### Crystals of three elements: calculated density and mean nearest-neighbour distance

We calculated the density and mean nearest-neighbour distance for 18 crystals of three elements and collected the results in the table below. The method was PBE, and the program was Quantum ESPRESSO. The mean atomic mass in the table was not a result of the calculations. It followed directly from the chemical formula.

| crystal | structure | density (g/cm³) | mean atomic mass (u) | mean nearest-neighbour distance (Å) |
|---|---|---|---|---|
| ScNbO4 | C2/c | 4.97 | 34 | 1.94 |
| GaAlSb2 | P3m1 | 4.71 | 85 | 2.69 |
| CoNi2Pd | P4/mmm | 9.70 | 71 | 2.50 |
| Pb4Se3S | Pm-3m | 7.77 | 137 | 3.08 |
| CaMnO3 | Pnma | 4.48 | 29 | 2.00 |
| TiMoN2 | P-6m2 | 7.19 | 43 | 2.15 |
| Y3ZrB8 | P6/mmm | 5.30 | 37 | 2.13 |
| TiSiC2 | P3m1 | 3.52 | 25 | 1.93 |
| TaNbMo3 | R3m | 11.19 | 112 | 2.75 |
| Pt2SiGe | Pmn2_1 | 12.69 | 123 | 2.48 |
| InPN2 | P3m1 | 5.18 | 43 | 1.93 |
| ZrVN2 | P-6m2 | 6.84 | 43 | 2.15 |
| Ba3SrPb4 | Cm | 6.69 | 166 | 3.40 |
| CoCuAg | P3m1 | 9.30 | 77 | 2.58 |
| LuScP2 | P4/mmm | 5.88 | 70 | 2.71 |
| In2CuSn | P4/mmm | 7.66 | 103 | 2.95 |
| Li2TlAg | Heusler | 7.50 | 82 | 2.86 |
| CdCu6Cl8 | Fm-3m | 4.65 | 52 | 2.59 |

Next we compared the mean nearest-neighbour distance with the mean atomic mass. Crystals with a larger mean nearest-neighbour distance mostly had a higher mean atomic mass as well, though not in every case. Not all crystals followed this. Compared with Pt2SiGe, LuScP2 had a larger mean nearest-neighbour distance, 2.71 Å against 2.48 Å, and still a lower mean atomic mass, 70 u against 123 u. CaMnO3 was also an exception: its mean nearest-neighbour distance was larger than that of InPN2 (2.00 Å against 1.93 Å), yet its mean atomic mass was lower (29 u against 43 u).